## Calculated volumes per atom for crystals that contain aluminium

We calculate the volumes per atom of 9 crystals that contain aluminium with r2SCAN in VASP and collect the values in the table below. The formula alone fixes the mean atomic mass, so it is not a calculated result.

```
crystal       structure  mean atomic mass (u)  volume per atom (Å³)
AlRe2            I4/mmm                   133                14.191
AlGaIn6Sb6P2       Imm2                    99                31.158
Al2In2Sb3N         Cmm2                    83                26.002
Al2Pd3           I4/mmm                    75                14.320
Zr2AlWN4             Cm                    56                11.103
AlAgCl4           P-42c                    46                29.239
Ti2TaAl12Mo      P4/mmm                    44                15.375
Zr2NbAl9           C2/m                    43                16.824
TiAl2              Cmmm                    34                15.699
```

The volume per atom peaks at 31.158 Å³ for AlGaIn6Sb6P2 and bottoms out at 11.103 Å³ for Zr2AlWN4. Knowing the mean atomic mass tells us little about the volume per atom here.

Such calculations leave open whether all these crystals can be made, and several of them exist only as calculated structures.